For 13 crystals of two elements, the density of states near the Fermi level and Fermi velocity were calculated with PBE in CP2K 2026.2 and are given in the table. Before these calculations, each structure was relaxed with PBEsol. Mean atomic mass comes from the formula alone, not from the calculations.

| crystal | structure | DOS within 0.2 eV of the Fermi level (states/eV per atom) | mean atomic mass (u) | mean Fermi velocity (×10⁵ m/s) |
|---|---|---|---|---|
| Ni2Pd | P-3m1 | 1.553 | 74.60 | 2.690 |
| TiW | Cmmm | 1.339 | 115.85 | 4.236 |
| FeSe | NiAs type | 1.005 | 67.41 | 2.992 |
| ScTe | zinc blende | 0.867 | 86.28 | 3.418 |
| TiRh3 | Cu3Au type | 0.861 | 89.15 | 4.245 |
| RhRu3 | P-6m2 | 0.833 | 101.53 | 5.496 |
| FeO | rock salt | 0.618 | 35.92 | 3.262 |
| Co3W | Cu3Au type | 0.584 | 90.16 | 2.576 |
| NiCu3 | P4/mmm | 0.556 | 62.33 | 5.049 |
| WMo | Imma | 0.514 | 139.90 | 7.568 |
| IrO2 | fluorite | 0.464 | 74.74 | 4.585 |
| AlNi | R-3m | 0.397 | 42.84 | 6.332 |
| TaC | rock salt | 0.310 | 96.48 | 9.716 |

Density of states near the Fermi level ranges from 0.310 states/eV per atom for TaC to 1.553 states/eV per atom for Ni2Pd. As a rule, a higher density of states near the Fermi level goes with a lower Fermi velocity, though not in every case. TiW goes against this: its density of states near the Fermi level is higher than that of Co3W (1.339 states/eV per atom against 0.584 states/eV per atom), yet its Fermi velocity is higher (4.236 ×10⁵ m/s against 2.576 ×10⁵ m/s).